**Calculated maximum gap near the Fermi level, defect formation energy and maximum shift of a host atom of tin vacancies**

The table lists 18 tin vacancies with their maximum gap near the Fermi level, defect formation energy and maximum shift of a host atom. All values come from PBE calculations run in VASP.

\begin{tabular}{lrrrrr}
\hline
crystal & crystal structure & defect & max. gap near the Fermi level (eV) & defect formation energy (eV) & max. shift of a host atom (Å) \\
\hline
HfSi2SnO8 & I-4m2 & Sn vacancy, cell of 47 atoms & 2.6 & 11.68 & 0.204 \\
HfSnO4 & Cmmm & Sn vacancy, +1.6\% biaxial strain in the (100) plane, cell of 23 atoms & 2.4 & 11.08 & 0.491 \\
GeSnO4 & Pnc2 & Sn vacancy, cell of 23 atoms & 0.7 & 10.44 & 0.185 \\
MgCdSn2O6 & R3 & Sn vacancy (site 2 of 2), cell of 39 atoms & 1.1 & 10.10 & 0.459 \\
SiSn3O8 & C2/m & Sn vacancy (site 1 of 2), cell of 35 atoms & 0.9 & 10.03 & 0.383 \\
ZrGeSn2O8 & I-4 & Sn vacancy (4-fold site), cell of 23 atoms & 1.5 & 10.02 & 0.204 \\
Mg2GeSnO6 & R3 & Sn vacancy, cell of 39 atoms & 2.2 & 9.82 & 0.414 \\
MgZnSn2O6 & R3 & Sn vacancy (site 1 of 2), cell of 39 atoms & 1.6 & 9.55 & 0.328 \\
ZnCdSn2O6 & R3 & Sn vacancy (site 2 of 2), cell of 39 atoms & 0.8 & 9.47 & 0.474 \\
Zn2GeSnO6 & R3 & Sn vacancy, cell of 39 atoms & 1.3 & 8.70 & 0.468 \\
Sn3N4 & Fd-3m & Sn vacancy (4-fold site), cell of 27 atoms & 0.2 & 7.36 & 0.148 \\
SnO2 & I4\_1/amd & Sn vacancy, cell of 29 atoms & 1.1 & 6.77 & 0.598 \\
BaSn2PbO6 & Amm2 & Sn vacancy, cell of 29 atoms & 1.1 & 6.65 & 0.860 \\
Al2SnPbO6 & R3 & Sn vacancy, cell of 39 atoms & 0.9 & 4.72 & 0.385 \\
Si4SnC5 & I-4m2 & Sn vacancy, cell of 49 atoms & 0.7 & 3.26 & 0.243 \\
TiSn3Se2S6 & Cm & Sn vacancy (next to 5 S and 1 Se), cell of 23 atoms & 0.6 & 1.69 & 1.064 \\
Sn4Pb2Se3S3 & Pm & Sn vacancy (site 4 of 4), cell of 23 atoms & 0.2 & 1.08 & 0.230 \\
Ge3SnSe3S & R3m & Sn vacancy, cell of 31 atoms & 0.4 & 0.67 & 0.584 \\
\hline
\end{tabular}

Now split the table. 13 crystals contain oxygen. Their mean maximum gap near the Fermi level is 1.4 eV. The others average 0.4 eV. Put the maximum gap near the Fermi level next to the defect formation energy. Where the maximum gap near the Fermi level is larger, the defect formation energy is mostly higher as well. Not every pair follows this. For the Sn vacancy in Zn2GeSnO6, the maximum gap near the Fermi level is 1.3 eV, above the 0.7 eV of the Sn vacancy in GeSnO4. But the defect formation energy of the Sn vacancy in Zn2GeSnO6 is 8.70 eV, which is lower than the 10.44 eV of the Sn vacancy in GeSnO4. All defects are taken as neutral. The energies refer to atoms exchanged with the pure elements.